### Notes on crystals of space group I4/m: mean nearest-neighbour distance, formation energy and band gap

We look at 10 crystals of space group I4/m in this table. The mean nearest-neighbour distance, formation energy and band gap were calculated with r2SCAN, using VASP.

\begin{tabular}{lrrr}
\hline
crystal & mean nearest-neighbour distance (Å) & formation energy (eV/atom) & band gap (eV) \\
\hline
Sr2ZrNbO6 & 2.15 & -3.3636 & 0.0 \\
Hf5CN4 & 2.25 & -1.8729 & 0.0 \\
Hf5Te4 & 2.92 & -0.7177 & 0.0 \\
Hf5P4C & 2.43 & -1.2764 & 0.0 \\
Au4W & 2.83 & 0.4500 & 0.0 \\
Ba2AgSbO6 & 2.16 & -1.9621 & 1.0 \\
Mg5TeS4 & 2.54 & -1.4766 & 2.7 \\
Sr2ZrPbO6 & 2.20 & -2.7875 & 2.8 \\
Sr2ZrHfO6 & 2.18 & -3.6905 & 4.4 \\
Rb2KScF6 & 2.25 & -3.5813 & 7.5 \\
\hline
\end{tabular}

Of all crystals here, Hf5Te4 has the largest mean nearest-neighbour distance: 2.92 Å. Sr2ZrNbO6 has the smallest mean nearest-neighbour distance: 2.15 Å. Compare the mean nearest-neighbour distance with the formation energy. On the whole, a larger mean nearest-neighbour distance comes with a higher formation energy.

The tendency does not always hold. For Rb2KScF6 the mean nearest-neighbour distance is 2.25 Å, for Ba2AgSbO6 it is 2.16 Å. The formation energy of Rb2KScF6 is -3.5813 eV/atom, which is lower than the -1.9621 eV/atom of Ba2AgSbO6. A similar mean nearest-neighbour distance does not mean a similar formation energy. Ba2AgSbO6 and Sr2ZrHfO6 show this: 2.16 Å and 2.18 Å for the mean nearest-neighbour distance, but -1.9621 eV/atom and -3.6905 eV/atom for the formation energy.